Listed are 16 crystals of three elements with their density of states near the Fermi level and volume per atom, as calculated with PW91 in SIESTA.

\begin{tabular}{lrrr}
\hline
crystal & structure & DOS within 0.2 eV of the Fermi level (states/eV per atom) & volume per atom (Å³) \\
\hline
GaCuO2 & R3m & 0.379 & 12.569 \\
CdCuAg & Imma & 0.344 & 17.214 \\
Zr2SnC & P6\_3/mmc & 0.400 & 18.285 \\
CaMoO3 & cubic perovskite & 0.370 & 12.414 \\
Al2CoRh & C2/m & 0.723 & 13.475 \\
Ni6Si2C & P-62m & 0.313 & 10.323 \\
Al2CoRu & I4/mmm & 0.536 & 12.737 \\
Co4SiGe & P-6m2 & 1.047 & 11.163 \\
V2SiGe & Pmmm & 0.736 & 13.911 \\
TaSnS4 & Cmmm & 0.320 & 23.081 \\
Ti2NbN3 & Immm & 0.429 & 10.087 \\
BaRh2As2 & I4/mmm & 0.740 & 21.852 \\
Cr2TeSe & P-3m1 & 0.404 & 21.735 \\
LuPdGe & P6\_3mc & 0.696 & 19.301 \\
VWO5 & I4mm & 0.315 & 16.687 \\
Zr2AlC & P6\_3/mmc & 0.336 & 17.508 \\
\hline
\end{tabular}

Of the crystals listed, TaSnS4 has the largest volume per atom (23.081 Å³) and Ti2NbN3 the smallest volume per atom (10.087 Å³). Across the table, density of states near the Fermi level does not follow volume per atom in any evident way. The volume per atom of BaRh2As2 (21.852 Å³) is close to that of Cr2TeSe (21.735 Å³), while the density of states near the Fermi level is 0.740 states/eV per atom and 0.404 states/eV per atom respectively.